Computed net spin moment per atom and work function of films that contain iron

Below are 9 films that contain iron. For each, the net spin moment per atom and work function were calculated with PBEsol, using SIESTA. A prior relaxation with PBE provided the crystal structures.

```
crystal          crystal structure   film  net moment per atom (μB)  work function (eV)
MnFeCo2(010)                  Immm  6.1 Å                     2.398               4.577
FeCo2(0001)              CdI2 type  6.2 Å                     2.037               4.812
Fe2CoNi(110)                  Pmmm  6.2 Å                     1.997               4.781
Fe2CoCu(110)                  Pmmm  8.3 Å                     1.762               4.822
FePd(11-20)                   R-3m  9.5 Å                     1.647               4.237
AlFeCo2(110)                P4/mmm  6.1 Å                     1.280               4.658
Fe2CuAuBi2(001)              P-4m2  7.6 Å                     0.937               3.761
Fe2CoNiB2(110)                Fmm2  7.2 Å                     0.937               4.318
KFe2As2(101)                I4/mmm  7.2 Å                     0.677               3.734
```

Crystals with a larger work function tend to have a larger net spin moment per atom as well. The rule is not strict. Compare Fe2CoCu(110) and MnFeCo2(010). The work function of Fe2CoCu(110) is larger, at 4.822 eV against 4.577 eV. Yet its net spin moment per atom is smaller: 1.762 μB against 2.398 μB. The mean net spin moment per atom is 1.735 μB among the 6 crystals that contain cobalt. It is 1.087 μB among all other entries. The net spin moment per atom spans a range from 0.677 μB for KFe2As2(101) to 2.398 μB for MnFeCo2(010).